### Gap between filled and empty levels and maximum shift of a host atom of boron vacancies in crystals that contain nitrogen

Given below: gap between filled and empty levels and maximum shift of a host atom of 8 boron vacancies in crystals that contain nitrogen. All values were calculated with PBE, using VASP.

```
crystal   crystal structure                                                                 defect  gap between filled and empty levels (eV)  max. shift of a host atom (Å)
B5AsP2N2                 Cm                              B vacancy (site 2 of 5), cell of 39 atoms                                      0.00                           0.22
B2AsN                 P-4m2                                            B vacancy, cell of 31 atoms                                      0.00                           0.36
BN                 wurtzite  B vacancy, +2.4% biaxial strain in the (0001) plane, cell of 47 atoms                                      0.54                           0.19
AlB5N6                 P31m                              B vacancy (site 2 of 2), cell of 35 atoms                                      0.29                           0.18
Na3BN2               P2_1/c                                            B vacancy, cell of 23 atoms                                      0.07                           1.76
B2PN                  P-4m2                                            B vacancy, cell of 31 atoms                                      0.00                           0.30
AlBN2                    Cm                              B vacancy (site 1 of 2), cell of 31 atoms                                      0.00                           0.31
Al5BN6                   R3                                            B vacancy, cell of 47 atoms                                      0.58                           0.44
```

There is no clear relation between the gap between filled and empty levels and the maximum shift of a host atom of these crystals.